Table of mean nearest-neighbour distance, minimum direct gap and density: crystals of space group Fm-3m

For this sheet I ran rev-vdW-DF2 calculations in CP2K on 9 crystals of space group Fm-3m. The table gives the resulting mean nearest-neighbour distance, minimum direct gap and density. Unlike the other columns, the mean atomic mass comes from the formula and not from any calculation.

| crystal | mean atomic mass (u) | mean nearest-neighbour distance (Å) | minimum direct gap (eV) | density (g/cm³) |
|---|---|---|---|---|
| Cs2AlCuCl6 | 57 | 2.640 | 0.39 | 3.8 |
| Ba2YNbO6 | 55 | 2.234 | 2.91 | 6.0 |
| Sr2ZnWO6 | 52 | 2.113 | 3.21 | 6.8 |
| Ba2ScNbO6 | 51 | 2.211 | 2.60 | 5.9 |
| K2CuSbCl6 | 48 | 2.720 | 1.55 | 2.9 |
| Rb2PdF6 | 43 | 2.190 | 2.20 | 4.1 |
| Li3Sb | 36 | 2.843 | 2.30 | 3.3 |
| NaSbF6 | 32 | 1.991 | 4.19 | 2.8 |
| NaAsF6 | 26 | 1.843 | 4.54 | 2.6 |

Crystals with a higher density mostly have a higher mean atomic mass as well. Not every pair follows this. For Sr2ZnWO6 the density is 6.8 g/cm³ and for Cs2AlCuCl6 it is 3.8 g/cm³, so Sr2ZnWO6 has the higher density, yet the mean atomic mass of Sr2ZnWO6, 52 u, is lower than that of Cs2AlCuCl6, 57 u. Cs2AlCuCl6 is less dense than Sr2ZnWO6 although its atoms are heavier, because they take up more room: 24.92 Å³ per atom against 12.74 Å³. I average the density separately: 6.2 g/cm³ for the 3 crystals that contain oxygen, and 3.2 g/cm³ for the rest. The density is highest for Sr2ZnWO6, with 6.8 g/cm³, and lowest for NaAsF6, with 2.6 g/cm³.